**Crystals of space group P-1 that contain oxygen: minimum direct gap and lattice parameter b**

The table lists minimum direct gap and lattice parameter b for 8 crystals of space group P-1 that contain oxygen, calculated with PBE in CP2K 2026.2. Calculations of this kind do not show whether all of these crystals can be made, and some of them exist only on paper.

| crystal | minimum direct gap (eV) | b (Å) |
|---|---|---|
| Rb4SnO4 | 2.1 | 6.94 |
| Zr7As4O8 | 0.3 | 6.85 |
| Zr7P4O8 | 0.9 | 6.73 |
| K4SnO4 | 2.4 | 6.61 |
| Zr7N4O8 | 2.9 | 6.26 |
| ZrHfTi2O8 | 2.1 | 5.66 |
| ZrTi2GeO8 | 1.4 | 5.56 |
| ZrTi2SiO8 | 1.4 | 5.46 |

The lattice parameter b ranges from 5.46 Å for ZrTi2SiO8 to 6.94 Å for Rb4SnO4. In this table, lattice parameter b and minimum direct gap show no clear relation to each other. Among the 3 crystals that contain titanium, the lattice parameter b averages 5.56 Å. For the remaining crystals, the average is 6.68 Å.